# Calculated Debye temperature, elastic constant C13 and mean nearest-neighbour distance of crystals that contain aluminium

For 14 crystals that contain aluminium, the Debye temperature, elastic constant C13 and mean nearest-neighbour distance were obtained from MACE-MPA-0 calculations carried out with MACE 0.3.16, and the results are collected in the following table.

```
crystal	elastic Debye temperature (K)	C13 (GPa)	mean nearest-neighbour distance (Å)
Zn2Al3GaO8 (R-3m)	665.5	103	1.948
AlIn2RuO6 (R-3)	448.3	91	1.983
HfAlCoRh (P4mm)	311.2	173	2.618
AlCuTe2 (R3m)	205.1	27	2.596
Al3CoCu (P3m1)	559.6	75	2.423
AlAs (NiAs type)	347.5	58	2.647
ScAl2InN4 (I-4)	558.2	133	1.967
Al2GeSnO6 (R3)	538.7	66	1.956
Ga3AlN4 (R-3m)	681.9	86	2.100
AlGa4As4P (I-4m2)	330.7	56	2.455
Al2CuAg (P4/mmm)	263.5	83	2.658
ScAlAsN (P3m1)	282.0	63	2.085
Ti2MnAl2FeNi2 (P-4m2)	506.6	109	2.518
InAlSb2 (P3m1)	211.6	25	2.728
```

As a rule, those crystals whose mean nearest-neighbour distance is larger have a Debye temperature that is lower. An exception is Ga3AlN4 compared with Al2GeSnO6. Its mean nearest-neighbour distance is larger: 2.100 Å versus 1.956 Å. Its Debye temperature is higher: 681.9 K versus 538.7 K.